## Table of effective electron mass, effective hole mass and minimum direct gap for crystals that contain magnesium

The values below are effective electron mass, effective hole mass and minimum direct gap of 13 crystals that contain magnesium, computed with PBE as implemented in SIESTA.

| crystal | electron mass (mₑ) | hole mass (mₑ) | minimum direct gap (eV) |
|---|---|---|---|
| MgCN2 (R-3m) | 0.92 | 1.25 | 4.696 |
| MgBe3O4 (P3m1) | 0.62 | 1.67 | 4.561 |
| MgO (rock salt) | 0.33 | 0.82 | 4.225 |
| MgZnSiO4 (C2/m) | 0.35 | 2.83 | 3.204 |
| Mg5SeS4 (R3m) | 0.24 | 0.72 | 2.625 |
| Mg4CdS5 (R3m) | 0.24 | 0.64 | 2.369 |
| Mg2ZnSe2S (I-4m2) | 0.18 | 0.47 | 2.123 |
| Mg4Zn3O7 (R-3m) | 0.32 | 1.29 | 1.959 |
| Mg3Cd2O5 (I4/mmm) | 0.21 | 0.73 | 1.851 |
| Mg2ZnCdO4 (Amm2) | 0.25 | 2.36 | 1.533 |
| MgZn3O4 (Amm2) | 0.22 | 0.70 | 1.430 |
| Mg6TeSeS4 (P3m1) | 0.24 | 0.48 | 1.295 |
| Mg2Hg2SeS3 (R3m) | 0.10 | 0.29 | 0.779 |

The minimum direct gap ranges from 0.779 eV for Mg2Hg2SeS3 to 4.696 eV for MgCN2. In this table, minimum direct gap and effective electron mass tend to rise together. The tendency does not hold for Mg2ZnSe2S and Mg6TeSeS4. With 2.123 eV against 1.295 eV, Mg2ZnSe2S leads in minimum direct gap, while its effective electron mass of 0.18 mₑ is smaller than the 0.24 mₑ of Mg6TeSeS4. A mean minimum direct gap of 1.706 eV holds for the 4 crystals that contain selenium, and a mean of 2.870 eV for all others.